## Crystals of space group P2/m that contain nitrogen and their calculated lattice parameter a and lattice parameter b

For 12 crystals of space group P2/m that contain nitrogen, the table gives the lattice parameter a and lattice parameter b. These are calculated values, obtained with PET-OMat-S+D3(BJ) in UPET.

| crystal | a (Å) | b (Å) |
|---|---|---|
| YAl2InN4 | 5.34 | 3.1374 |
| Sc5AlN6 | 5.42 | 3.1214 |
| YScAlInN4 | 5.42 | 3.2322 |
| ScAlIn2N4 | 5.48 | 3.1759 |
| Sc3AlIn2N6 | 5.50 | 3.1556 |
| Sc7InN8 | 5.51 | 3.1879 |
| Sc2AlIn3N6 | 5.53 | 3.2028 |
| Sc3InN4 | 5.55 | 3.2044 |
| AlIn5N6 | 5.61 | 3.2343 |
| YSc2InN4 | 5.63 | 3.2828 |
| Y2ScAlN4 | 5.63 | 3.2390 |
| Y3Sc2InN6 | 5.75 | 3.3415 |

As a rule of thumb, a larger lattice parameter a goes with a larger lattice parameter b in this table, with some exceptions. One exception: Sc7InN8 has a larger lattice parameter a than YScAlInN4 (5.51 Å against 5.42 Å), while its lattice parameter b is smaller (3.1879 Å against 3.2322 Å). The lattice parameter a ranges from 5.34 Å for YAl2InN4 up to 5.75 Å for Y3Sc2InN6.